## Calculated density of states near the Fermi level and mean nearest-neighbour distance for crystals that contain magnesium

The data set contains 16 crystals that contain magnesium. For each, the density of states near the Fermi level and mean nearest-neighbour distance were calculated with PBEsol, using VASP 6.6.1.

| crystal | DOS within 0.2 eV of the Fermi level (states/eV per atom) | mean nearest-neighbour distance (Å) |
|---|---|---|
| Mg4ReN4 (P-43m) | 0.54 | 2.065 |
| MgZr (CsCl type) | 0.61 | 3.020 |
| MgZnAg2 (Heusler) | 0.26 | 2.761 |
| Mg4CuO5 (I4/mmm) | 0.31 | 2.091 |
| Li2MgIn (Heusler) | 0.30 | 2.870 |
| Ca2MgHgPd (Imm2) | 0.57 | 2.897 |
| MgNi4Si (P-6m2) | 0.60 | 2.331 |
| MgIn (P4/mmm) | 0.39 | 3.147 |
| MgMnGe (P4/nmm) | 0.54 | 2.556 |
| LuMg6Hf (P-6m2) | 0.63 | 3.125 |
| Mg4MnO5 (I4/mmm) | 0.05 | 2.103 |
| MgTi2 (P6_3/mmc) | 1.77 | 2.742 |
| Y2MgNiCu (Cmmm) | 0.71 | 2.729 |
| MgZrZnRu (F-43m) | 0.67 | 2.775 |
| MgCu4S5 (I-4) | 0.71 | 2.241 |
| LaMg4Si3 (P4/mmm) | 0.31 | 2.693 |

Of the crystals listed, MgIn has the largest mean nearest-neighbour distance (3.147 Å) and Mg4ReN4 the smallest (2.065 Å). In this table, the density of states near the Fermi level and the mean nearest-neighbour distance show no clear relation.